Crystals with the bcc structure: density of states near the Fermi level, density and mean nearest-neighbour distance

Below are the density of states near the Fermi level, density and mean nearest-neighbour distance of 10 crystals with the bcc structure. Each value comes from a PBEsol calculation carried out in Quantum ESPRESSO.

| crystal | DOS within 0.2 eV of the Fermi level (states/eV per atom) | density (g/cm³) | mean nearest-neighbour distance (Å) |
|---|---|---|---|
| Au | 0.28 | 19.3 | 2.80 |
| Pb | 0.57 | 11.5 | 3.38 |
| Mo | 0.62 | 10.4 | 2.71 |
| Sb | 0.60 | 7.8 | 3.23 |
| Zr | 1.67 | 6.9 | 3.05 |
| La | 2.74 | 6.6 | 3.57 |
| Y | 2.52 | 4.7 | 3.44 |
| Sc | 2.52 | 3.1 | 3.14 |
| Sr | 1.13 | 2.8 | 4.05 |
| Cs | 1.28 | 2.0 | 5.20 |

Crystals with a higher density tend to have a smaller mean nearest-neighbour distance. One exception is Pb, which has a higher density than Zr (11.5 g/cm³ against 6.9 g/cm³) but a larger mean nearest-neighbour distance (3.38 Å against 3.05 Å). At 5.20 Å, the mean nearest-neighbour distance of Cs is the largest in the table. At the other end stands Mo, whose mean nearest-neighbour distance of 2.71 Å is the smallest.